For 9 crystals that contain magnesium, the table gives elastic constant C13, effective hole mass and effective electron mass. The values come from HSE06 calculations run in the unnamed code.

<table>
<tr><th>crystal</th><th>structure</th><th>C13 (GPa)</th><th>hole mass (mₑ)</th><th>electron mass (mₑ)</th></tr>
<tr><td>Ca3MgC4N8</td><td>R-3m</td><td>54</td><td>0.90</td><td>0.59</td></tr>
<tr><td>MgS</td><td>wurtzite</td><td>43</td><td>0.70</td><td>0.27</td></tr>
<tr><td>MgZn3C4N8</td><td>R-3m</td><td>74</td><td>0.68</td><td>0.59</td></tr>
<tr><td>Mg2GaAgSe4</td><td>I-42m</td><td>44</td><td>0.58</td><td>0.17</td></tr>
<tr><td>MgZrN2</td><td>P3m1</td><td>75</td><td>0.55</td><td>0.80</td></tr>
<tr><td>MgSn3C4N8</td><td>R-3m</td><td>56</td><td>0.53</td><td>0.55</td></tr>
<tr><td>MgCdSe2</td><td>P-4m2</td><td>43</td><td>0.42</td><td>0.17</td></tr>
<tr><td>MgWN2</td><td>P6_3/mmc</td><td>93</td><td>0.35</td><td>0.42</td></tr>
<tr><td>MgHgTe2</td><td>I-42d</td><td>33</td><td>0.27</td><td>0.12</td></tr>
</table>

The highest elastic constant C13 in the table belongs to MgWN2, at 93 GPa, and the lowest to MgHgTe2, at 33 GPa. On the whole, elastic constant C13 follows effective electron mass: where the effective electron mass is larger, the elastic constant C13 tends to be higher.

Ca3MgC4N8 and MgWN2 go against this: Ca3MgC4N8 has the larger effective electron mass of the two (0.59 mₑ against 0.42 mₑ), yet its elastic constant C13 is lower, 54 GPa against 93 GPa. The mean elastic constant C13 is 70 GPa among the 5 crystals that contain nitrogen and 41 GPa among the others. Calculations of this kind do not show whether all of these crystals can be made, and some exist only on paper.